The table below lists density of states near the Fermi level and mean nearest-neighbour distance for 9 films with (001) faces that contain platinum. All values were calculated with PBE in VASP 6.6.1.

| crystal | crystal structure | film | DOS within 0.2 eV of the Fermi level (states/eV per atom) | mean nearest-neighbour distance (Å) |
|---|---|---|---|---|
| AlPt(001) | P2_13 | 9.8 Å | 0.30 | 2.5590 |
| Pt3Rh2(001) | – | 10 Å, Rh at the surface | 2.11 | 2.7120 |
| Pt(001) | fcc | 4.0 Å | 1.94 | 2.7397 |
| Al2Pd3Pt(001) | – | 7 Å, Pt at the surface | 0.43 | 2.5255 |
| Cu2Pt(001) | Immm | 11.9 Å | 0.52 | 2.5911 |
| Cu3AuPt(001) | – | 13 Å, Au at the surface | 0.43 | 2.6188 |
| Zr2NiPt(001) | – | 8 Å, Pt at the surface | 0.91 | 2.6778 |
| BaPtAs(001) | P2_13 | 10.2 Å | 0.45 | 2.7130 |
| Pd2Pt(001) | I4/mmm | 5.9 Å | 2.27 | 2.7672 |

Crystals with a larger mean nearest-neighbour distance mostly have a higher density of states near the Fermi level as well. It is a tendency, not a strict rule. BaPtAs(001) and Zr2NiPt(001) go against this. BaPtAs(001) has the larger mean nearest-neighbour distance, 2.7130 Å against 2.6778 Å. Yet its density of states near the Fermi level is lower, 0.45 states/eV per atom against 0.91 states/eV per atom.

The mean nearest-neighbour distance hardly differs between Pt3Rh2(001) and BaPtAs(001) (2.7120 Å and 2.7130 Å). The density of states near the Fermi level does: 2.11 states/eV per atom for Pt3Rh2(001), 0.45 states/eV per atom for BaPtAs(001). The highest density of states near the Fermi level belongs to Pd2Pt(001), with 2.27 states/eV per atom. The lowest belongs to AlPt(001), with 0.30 states/eV per atom.